## Formation energy, density and mean nearest-neighbour distance of crystals that contain gallium

What follows is a table of formation energy, density and mean nearest-neighbour distance for 15 crystals that contain gallium, computed with PET-OMat-S in UPET. Unlike the other columns, the mean atomic mass follows from the formula alone.

```
crystal             formation energy (eV/atom)  density (g/cm³)  mean nearest-neighbour distance (Å)  mean atomic mass (u)
GaAuRe2 (P4/mmm)                        0.4937             17.3                                 2.66                 159.8
MnGaTe2I (P2/m)                        -0.0815              5.3                                 2.80                 101.4
Ga2InSb2P (P3m1)                       -0.0953              5.0                                 2.62                  88.1
Ga2Mo3 (P4/mbm)                         0.0747              9.2                                 2.54                  85.5
Al2Ga2Sb3As (R3m)                      -0.1930              4.6                                 2.61                  79.2
SrGaCu2 (R-3m)                         -0.2590              5.6                                 2.64                  71.1
Ga4AsP2N (R3m)                         -0.2270              4.6                                 2.25                  53.7
V3Zn3Ga2N2 (P-4m2)                     -0.1234              6.1                                 2.19                  51.6
AlGa3AsP3 (Amm2)                       -0.4435              3.9                                 2.40                  50.5
GaCuS2 (P3m1)                          -0.4904              4.2                                 2.26                  49.3
LiGaSeS (Pmn2_1)                       -0.8649              3.5                                 2.36                  46.9
Al3GaCu2 (Pmmm)                        -0.0183              4.7                                 2.52                  46.3
Sr2VGaN4 (P4mm)                        -0.7769              5.1                                 2.06                  44.0
Mn2Al4GaNi (Pmmm)                      -0.2599              5.3                                 2.61                  43.3
V3Ga3N8 (P-6)                          -0.4836              4.3                                 1.81                  33.9
```

There is a tendency for formation energy and mean atomic mass to rise together: where the formation energy is higher, the mean atomic mass is usually higher too. Al3GaCu2 goes against this: its formation energy is higher than that of SrGaCu2 (-0.0183 eV/atom against -0.2590 eV/atom), yet its mean atomic mass is lower, 46.3 u against 71.1 u. Of all entries, GaAuRe2 shows the highest formation energy, 0.4937 eV/atom, and LiGaSeS the lowest, -0.8649 eV/atom.